In the table, 7 crystals of space group R-3 are listed together with their band gaps, obtained from LDA (VWN) calculations performed in FLEUR MaX-R8.1. The crystal structures used here had previously been relaxed with r2SCAN. No calculation is involved in the mean atomic mass, which is determined by the formula.

| crystal | band gap (eV) | mean atomic mass (u) |
|---|---|---|
| NaAsF6 | 5.48 | 26 |
| NaBiF6 | 3.01 | 43 |
| LuSbO3 | 2.94 | 69 |
| NaSbF6 | 5.17 | 32 |
| BiSbO3 | 2.03 | 76 |
| V6Mo | 0.00 | 57 |
| CuAg3Au2Sn6 | 0.00 | 124 |

The mean atomic masses roughly run against the band gaps, with the lower mean atomic masses found mostly among the crystals of larger band gap. Compare BiSbO3 and V6Mo: the band gap is larger for BiSbO3 (2.03 eV against 0.00 eV), whereas the mean atomic mass of BiSbO3 is higher (76 u against 57 u). This does not follow the tendency.

A steady decrease of the band gap is observed on going down the group in NaAsF6 5.48 eV, NaSbF6 5.17 eV, NaBiF6 3.01 eV. For the subset of 3 crystals that contain sodium, the average band gap amounts to 4.55 eV, whereas the other crystals average 1.24 eV.

The band gaps given by LDA (VWN) are typically below the measured values.